### Computed electron affinity and minimum direct gap across films with (100) faces that contain oxygen

This section collects electron affinity and minimum direct gap for 10 films with (100) faces that contain oxygen. The values are results of PBE calculations carried out with GPAW 26.7.0. The geometries were taken from an earlier relaxation with PBEsol.

```
crystal         crystal structure                     film  electron affinity (eV)  minimum direct gap (eV)
SiO2(100)                P4_12_12                   10.1 Å                    4.67                      2.4
ZrSiO4(100)                 I-4m2                    5.6 Å                    2.61                      3.3
ZrTiO4(100)                Pmn2_1                    7.8 Å                    3.61                      3.7
CsCNO(100)                   Pnma                   11.7 Å                    1.41                      4.4
AlPO4(100)                    I-4                    5.1 Å                    2.65                      5.6
TiO2(100)                       –   12 Å, O at the surface                    4.29                      2.0
AlGa2InO6(100)                  –  12 Å, In at the surface                    4.13                      2.4
HfO2(100)                P4_2/nmc                    8.9 Å                    1.79                      3.3
SiGeO4(100)                  P2_1                    4.4 Å                    3.67                      4.5
Hf2SO3(100)                     –   10 Å, S at the surface                    5.04                      1.5
```

When the crystals are compared pairwise, the one with the larger electron affinity mostly has the smaller minimum direct gap. An exception is found in SiGeO4(100) and HfO2(100). The electron affinity is 3.67 eV for SiGeO4(100) and 1.79 eV for HfO2(100), so SiGeO4(100) has the larger electron affinity, while its minimum direct gap, 4.5 eV, is larger than that of HfO2(100), 3.3 eV. ZrSiO4(100) and AlPO4(100) have nearly the same electron affinity (2.61 eV and 2.65 eV), but their minimum direct gap differs clearly: 3.3 eV against 5.6 eV. The electron affinity ranges from 1.41 eV for CsCNO(100) to 5.04 eV for Hf2SO3(100).